### Table of minimum direct gaps for crystals that contain phosphorus

None of the values in this table are measured. The minimum direct gaps of these 10 crystals that contain phosphorus come from PBE+SOC calculations carried out in SIESTA 5.4.2. The crystal structures were relaxed beforehand with a different method, PBE. The mean atomic mass in the table is not a calculated result. It follows directly from the chemical formula.

\begin{tabular}{lrrr}
\hline
crystal & structure & minimum direct gap (eV) & mean atomic mass (u) \\
\hline
AlB5P6 & Cm & 0.580 & 22.24 \\
GaB5P6 & Cm & 0.458 & 25.80 \\
GaB3P4 & P-43m & 0.409 & 28.26 \\
Al3GaP4 & P-43m & 1.615 & 34.32 \\
Al4AsP3 & P-43m & 1.212 & 34.47 \\
GaAlP2 & R3m & 1.807 & 39.66 \\
AlInP2 & R3m & 1.595 & 50.94 \\
AlInAsP & P3m1 & 0.681 & 61.92 \\
In4AsP3 & Amm2 & 0.203 & 78.39 \\
Cs4VInP4 & I222 & 0.201 & 82.13 \\
\hline
\end{tabular}

For this set of crystals, mean atomic mass and minimum direct gap appear to be unrelated. If we sort the table by minimum direct gap, GaAlP2 comes out on top with 1.807 eV and Cs4VInP4 at the bottom with 0.201 eV. It helps to group the crystals. Those that contain aluminium, 6 in all, have a mean minimum direct gap of 1.248 eV, while the others come to 0.318 eV.